Listed below are 8 crystals that contain calcium together with their densities of states near the Fermi level. These values were obtained from PW91 calculations in VASP. The crystal structures used here had previously been relaxed with PBE. The mean atomic mass is included for reference. It is determined by the formula, not by the calculations.

| crystal | structure | DOS within 0.2 eV of the Fermi level (states/eV per atom) | mean atomic mass (u) |
|---|---|---|---|
| Ca3NbAs2C | P-6m2 | 0.600 | 53.57 |
| Ca3VAs2C | P-6m2 | 0.587 | 47.58 |
| CaFeCoAs2 | I-4m2 | 0.541 | 60.94 |
| Ca2TiCrO6 | P4/mmm | 0.313 | 27.60 |
| CaMgTa2N4 | I-4m2 | 0.283 | 60.29 |
| SrCaNb2O6 | P4/mmm | 0.258 | 40.95 |
| SrCaTa2O6 | P4/mmm | 0.245 | 58.56 |
| CaBe2Ge2 | P4/nmm | 0.139 | 40.67 |

- The highest density of states near the Fermi level in the table belongs to Ca3NbAs2C (0.600 states/eV per atom). The lowest belongs to CaBe2Ge2 (0.139 states/eV per atom).
- Within this set of crystals, the mean atomic mass shows no evident dependence on the density of states near the Fermi level.
- The 3 crystals that contain arsenic have a mean density of states near the Fermi level of 0.576 states/eV per atom, compared with 0.248 states/eV per atom for the remaining crystals.